**Calculated values of density and mean nearest-neighbour distance for crystals of space group P4/mmm**

For 9 crystals of space group P4/mmm, the density and mean nearest-neighbour distance were calculated with PET-OMat-S using UPET. The results are tabulated below. Unlike the other columns, the mean atomic mass came from the formula rather than from the calculations.

<table>
<tr><th>crystal</th><th>mean atomic mass (u)</th><th>density (g/cm³)</th><th>mean nearest-neighbour distance (Å)</th></tr>
<tr><td>K2TaSbO6</td><td>47.7</td><td>6.07</td><td>2.176</td></tr>
<tr><td>VMn5Co4</td><td>56.1</td><td>7.93</td><td>2.478</td></tr>
<tr><td>Mn4Ni5Pt</td><td>70.8</td><td>9.45</td><td>2.501</td></tr>
<tr><td>SrCaLi2H6</td><td>14.8</td><td>2.39</td><td>1.995</td></tr>
<tr><td>Fe13Pt3</td><td>82.0</td><td>10.68</td><td>2.521</td></tr>
<tr><td>LaScAl2O6</td><td>33.4</td><td>5.34</td><td>2.001</td></tr>
<tr><td>V6PdPt</td><td>75.9</td><td>9.04</td><td>2.628</td></tr>
<tr><td>Ca2TiCoO6</td><td>28.3</td><td>4.25</td><td>2.042</td></tr>
<tr><td>Sr2CoCuO6</td><td>39.4</td><td>5.61</td><td>2.079</td></tr>
</table>

A higher mean atomic mass tended to go with a larger mean nearest-neighbour distance. Against this, Fe13Pt3 had a higher mean atomic mass than V6PdPt (82.0 u and 75.9 u), while its mean nearest-neighbour distance was smaller (2.521 Å and 2.628 Å). Across the table, the mean nearest-neighbour distance ranged from 1.995 Å for SrCaLi2H6 to 2.628 Å for V6PdPt.